## Screening point defects in crystals that contain hafnium by distance to the site's neighbours and change in volume per atom

This screening covered 18 point defects in crystals that contain hafnium. Their distance to the site's neighbours and change in volume per atom were computed with PET-MAD-S 1.6 in UPET and are collected in the table.

```
crystal     crystal structure                      defect  mean distance to neighbours (Å)  change in volume (%)
HfTi4N5                  R-3m                       20% S                             2.56                 10.27
HfTi6N7                I4/mmm                     7.14% S                             2.55                  5.67
ZrHfCN                    R3m  Pb-doped, cell of 28 atoms                             2.50                  2.59
HfTiSi2Ge2               F222                    8.33% Sn                             2.88                  1.82
Hf4CN3                  Pm-3m                     12.5% P                             2.43                  1.57
Zr2HfN3                 P-3m1                     16.7% C                             2.29                  1.51
HfSn3O8                  P2/m  In-doped, cell of 24 atoms                             2.14                  1.43
HfTi3Si4                   Pm                    12.5% Al                             2.66                  1.39
Hf3CN2                  P-3m1   B-doped, cell of 24 atoms                             2.29                  1.09
Zr7HfN8                  C2/m                     12.5% C                             2.28                  0.96
HfTi4VN6                 P3m1                     16.7% O                             2.21                  0.82
Hf2S                 P6_3/mmc  Zr-doped, cell of 24 atoms                             2.65                  0.39
Hf4Co7Ge6               Im-3m                    12.5% Zr                             2.79                  0.22
Hf4N3                     R3m                     16.7% H                             2.27                  0.22
ZrHf2Ta3N6               P3m1                    8.33% Nb                             2.24                  0.04
HfAl                   P4/mmm                    6.25% Nb                             2.93                 -0.59
Zr2HfTiN4              P4/mmm                     12.5% W                             2.22                 -1.41
Zr2HfTiSi4                 Pm   W-doped, cell of 32 atoms                             2.65                 -1.99
```

Set against the distance to the site's neighbours, the change in volume per atom of these crystals shows no evident trend. Of all the crystals in the table, HfTi4N5 with 20% S has the largest change in volume per atom (10.27 %) and W-doped Zr2HfTiSi4 has the smallest change in volume per atom (-1.99 %).